## Point defects in crystals that contain gallium: change in volume per atom, maximum gap near the Fermi level and distance to the site's neighbours

We calculated change in volume per atom, maximum gap near the Fermi level and distance to the site's neighbours for 10 point defects in crystals that contain gallium. All values come from PBEsol calculations carried out in VASP 6.6.1.

| crystal | crystal structure | defect | change in volume (%) | max. gap near the Fermi level (eV) | mean distance to neighbours (Å) |
|---|---|---|---|---|---|
| GaIn4P5 | Imm2 | 20% Se | 5.201 | 0.29 | 2.723 |
| Al5Ga3N8 | Pm | Sn-doped, cell of 32 atoms | 3.382 | 2.52 | 2.133 |
| GaAlN2 | Pmn2_1 | Cd-doped, cell of 32 atoms | 2.237 | 2.54 | 2.174 |
| Ga3InP4 | R3m | As-doped, cell of 32 atoms | 0.695 | 0.83 | 2.501 |
| AlGaInP3 | Imm2 | Si-doped, cell of 30 atoms | 0.649 | 1.17 | 2.481 |
| Al2Ga4As5P | P3m1 | Ti-doped, cell of 36 atoms | 0.631 | 0.46 | 2.475 |
| Sc2AlGaO6 | R3 | Ti-doped, cell of 40 atoms | -0.345 | 3.85 | 2.063 |
| Sc4GaN5 | R-3m | Ge-doped, cell of 40 atoms | -0.389 | 0.20 | 2.103 |
| Ga2InN3 | P3m1 | Al-doped, cell of 36 atoms | -0.416 | 0.35 | 1.932 |
| AlGa3P4 | P-43m | Si-doped, cell of 32 atoms | -1.006 | 1.44 | 2.275 |

Knowing the distance to the site's neighbours of a crystal in this set says little about its maximum gap near the Fermi level.